**Table: band gaps of crystals that contain oxygen**

For 17 crystals that contain oxygen, we calculated the band gaps with PBEsol, using SIESTA. The results are collected in the following table. For the geometry, we used structures that had already been relaxed with r2SCAN. Keep in mind that the mean atomic mass comes from the chemical formula, not from the calculations. Band gaps calculated with PBEsol are usually smaller than measured ones.

```
crystal     structure  band gap (eV)  mean atomic mass (u)
TiVO4           I-4m2           0.00                 27.13
MnCr2O4        spinel           1.15                 31.85
CrO          P4_2/mmc           0.61                 34.00
GeO2           rutile           1.41                 34.88
LuScSi2O7          C2           4.58                 35.28
TiAl2PbO6      P4/mmm           0.50                 40.50
AlInO2           R-3m           0.00                 43.45
Y2O3             Ia-3           4.05                 45.16
Y2O3         P4_2/mcm           0.53                 45.16
Y2O3             Pccn           3.11                 45.16
Sr2TiTaO6      P4/mmm           0.00                 50.01
LaZrNO2          Imma           1.81                 55.23
Ba3Ti2TaO9      P-3m1           0.00                 55.51
Ba2ZrSnO6       Fm-3m           3.86                 58.06
NbFePb2O6      P4/mmm           0.00                 65.91
Ba2TaInO6       Fm-3m           4.12                 66.64
Hf6O            P-31c           0.00                155.28
```

The mean atomic mass is almost equal for GeO2 (34.88 u) and LuScSi2O7 (35.28 u). Their band gap differs clearly, with 1.41 eV against 4.58 eV. If you sort the crystals by mean atomic mass, the band gap does not rise or fall in any clear pattern. If you take only the 4 crystals that contain titanium, the mean band gap is 0.12 eV, compared with 1.94 eV for the rest.